# A table of crystals of space group Imm2 with their Debye temperature, bulk modulus and volume per atom

The table below lists the Debye temperature, bulk modulus and volume per atom of 10 crystals of space group Imm2, all calculated with MACE-MPA-0 in MACE 0.3.16.

| crystal | elastic Debye temperature (K) | bulk modulus (GPa) | volume per atom (Å³) |
|---|---|---|---|
| Co3PtRuSi10 | 312 | 165 | 14.033 |
| GaIn2Tl2Sb5 | 163 | 41 | 35.502 |
| ZnSiO3 | 681 | 194 | 9.164 |
| Ti3MoN2 | 561 | 178 | 12.545 |
| Cr3MoN2 | 505 | 200 | 10.291 |
| Ti2Mo2CN3 | 648 | 305 | 10.047 |
| Na2In2SeO3 | 258 | 53 | 17.204 |
| CoNi2Cu4 | 402 | 154 | 11.501 |
| NbVN2 | 647 | 327 | 9.976 |
| Al3SbP2 | 403 | 80 | 23.287 |

Now compare volume per atom with Debye temperature. On the whole, the crystals with a larger volume per atom are the ones whose Debye temperature is lower. Compare Al3SbP2 and Co3PtRuSi10. Al3SbP2 has the larger volume per atom, 23.287 Å³ against 14.033 Å³. But its Debye temperature, 403 K, is higher than the 312 K of Co3PtRuSi10. The highest Debye temperature in the table belongs to ZnSiO3 (681 K). The lowest belongs to GaIn2Tl2Sb5 (163 K).